### Calculated electron affinity, minimum direct gap, surface energy and ionisation energy of films that contain gallium

In the table, calculated values of the electron affinity, minimum direct gap, surface energy and ionisation energy are given for 7 films that contain gallium. The calculations were performed with Quantum ESPRESSO at the PBEsol level.

```
crystal           crystal structure    film  electron affinity (eV)  minimum direct gap (eV)  surface energy (J/m²)  ionisation energy (eV)
Al2GaInP4(010)                   Cm   7.9 Å                     4.3                    1.586                   0.85                   5.565
Ga3AsP2(110)                 Cmc2_1  11.4 Å                     4.0                    1.620                   0.72                   5.233
AlGa2As2P(100)                I-4m2   5.9 Å                     5.0                    0.651                   0.83                   5.220
GaIn4As4P(11-20)                R3m   6.3 Å                     4.6                    0.691                   0.61                   5.010
Ga4CdSb4S(11-20)                R3m   4.3 Å                     3.8                    1.459                   0.42                   4.970
GaAuTeSe(11-20)                 R3m   6.4 Å                     4.6                    0.327                   0.21                   4.953
Ga4SbAs3(010)                    Cm  10.2 Å                     4.0                    1.004                   0.52                   4.951
```

A larger electron affinity is, in most cases, accompanied by a smaller minimum direct gap. A departure from this tendency is seen for Al2GaInP4(010) and Ga4SbAs3(010). Although the electron affinity of Al2GaInP4(010) (4.3 eV) is larger than that of Ga4SbAs3(010) (4.0 eV), its minimum direct gap is larger, at 1.586 eV against 1.004 eV. Of all entries, Ga3AsP2(110) has the largest minimum direct gap and GaAuTeSe(11-20) the smallest, with 1.620 eV and 0.327 eV respectively.